# Table of density of states near the Fermi level, defect formation energy and outward shift of the neighbours for silicon vacancies

The table holds calculated density of states near the Fermi level, defect formation energy and outward shift of the neighbours for 11 silicon vacancies. The method was r2SCAN, and the program was the unnamed code.

| crystal | crystal structure | defect | DOS within 0.4 eV of the Fermi level (states/eV per atom) | defect formation energy (eV) | mean outward shift of neighbours (Å) |
|---|---|---|---|---|---|
| Si5Ge5Pb2 | P3m1 | Si vacancy (site 5 of 5), cell of 35 atoms | 0.19 | -0.3 | -0.4 |
| Si5GeC4 | Imm2 | Si vacancy (next to 2 C), cell of 29 atoms | 0.13 | 0.8 | 0.2 |
| Pt8Si5Ge3 | Pm | Si vacancy (site 1 of 4), cell of 31 atoms | 0.23 | 0.9 | 0.0 |
| Si5C | I-4m2 | Si vacancy (site 2 of 3), cell of 53 atoms | 0.07 | 1.3 | -0.3 |
| ZrHfTi2Si8 | Amm2 | Si vacancy (site 6 of 6), cell of 35 atoms | 0.27 | 1.4 | 0.0 |
| TaSi2 | P6_222 | Si vacancy, cell of 26 atoms | 0.28 | 1.5 | 0.0 |
| LaIrSi3 | I4mm | Si vacancy (5-fold site), cell of 24 atoms | 0.30 | 1.8 | 0.2 |
| Co4NiSi10 | C2/m | Si vacancy (site 3 of 5), cell of 44 atoms | 0.30 | 2.3 | -0.1 |
| NbPt2Si3 | Pmc2_1 | Si vacancy (next to 1 Nb, 5 Pt and 2 Si), cell of 23 atoms | 0.42 | 2.7 | 0.0 |
| Zr2HfTiSi4 | Pm | Si vacancy (site 1 of 4), cell of 31 atoms | 0.44 | 2.8 | 0.0 |
| LaFeSi | P4/nmm | Si vacancy, cell of 23 atoms | 0.93 | 4.3 | 0.0 |

The defect formation energy ranges from -0.3 eV for the Si vacancy in Si5Ge5Pb2 to 4.3 eV for the Si vacancy in LaFeSi. The density of states near the Fermi level and the defect formation energy mostly rise together. A crystal with a higher density of states near the Fermi level usually has a higher defect formation energy.

The trend fails for the Si vacancy in Si5Ge5Pb2 and the Si vacancy in Si5C. Their density of states near the Fermi level values are 0.19 states/eV per atom and 0.07 states/eV per atom. Their defect formation energy values are -0.3 eV and 1.3 eV. The defect formation energy of the Si vacancy in Si5Ge5Pb2 is lower, although its density of states near the Fermi level is higher. 3 crystals in the table contain germanium. Their mean defect formation energy is 0.5 eV. The other crystals have a mean defect formation energy of 2.3 eV.

Each defect is neutral. Its energy assumes that atoms are exchanged with the pure elements.